The density of states near the Fermi level and maximum atomic spin moment of crystals that contain oxygen

For 8 crystals that contain oxygen, the table shows the density of states near the Fermi level and maximum atomic spin moment. These were obtained from PBEsol calculations in GPAW 26.7.0. The mean atomic mass follows directly from the formula. No calculation is needed for it.

| crystal | DOS within 0.2 eV of the Fermi level (states/eV per atom) | max. spin moment of an atom (μB) | mean atomic mass (u) |
|---|---|---|---|
| CaCo2O6 (P-31m) | 0.6 | 1.127 | 28.22 |
| Sc2CrN2O2 (P-6m2) | 0.2 | 1.343 | 28.85 |
| TiAlSb2O6 (Pmm2) | 0.2 | 0.455 | 41.44 |
| BaCaVO4 (I4mm) | 0.4 | 0.733 | 41.76 |
| BaFe3O4 (Cmmm) | 0.5 | 2.950 | 46.11 |
| KLaHfFeO6 (F-43m) | 0.3 | 1.651 | 50.83 |
| BaYCuRuO5 (P4mm) | 0.4 | 0.276 | 52.32 |
| CrPtO2 (R-3m) | 0.2 | 2.647 | 69.77 |

No clear link between the mean atomic mass and the maximum atomic spin moment can be seen here. At the top of the range in maximum atomic spin moment stands BaFe3O4, with 2.950 μB. At the bottom stands BaYCuRuO5, with 0.276 μB.